For 8 crystals of space group Cmmm that contain nitrogen, the band gaps were calculated with LAK, using VASP 6.6.1. The results are gathered in the table below. These calculations start from structures that had been relaxed with PBEsol, not with the method used for the values themselves. We should keep in mind that the mean atomic mass is taken from the formula. It is not a calculated result.

| crystal | band gap (eV) | mean atomic mass (u) |
|---|---|---|
| HfTiN | 0.000 | 80 |
| ZrHf2NbN4 | 0.000 | 75 |
| ZrHfN | 0.000 | 95 |
| YScInN3 | 1.184 | 48 |
| GaInN2 | 1.292 | 53 |
| YInN2 | 1.588 | 58 |
| ScInN2 | 1.881 | 47 |
| InAlN2 | 2.475 | 42 |

Crystals with a larger band gap tend to have a lower mean atomic mass. The tendency is not without exceptions. Compare YInN2 with YScInN3: the band gap of YInN2, 1.588 eV, is larger than the 1.184 eV of YScInN3, and yet the mean atomic mass of YInN2, 58 u, is higher than that of YScInN3, 48 u.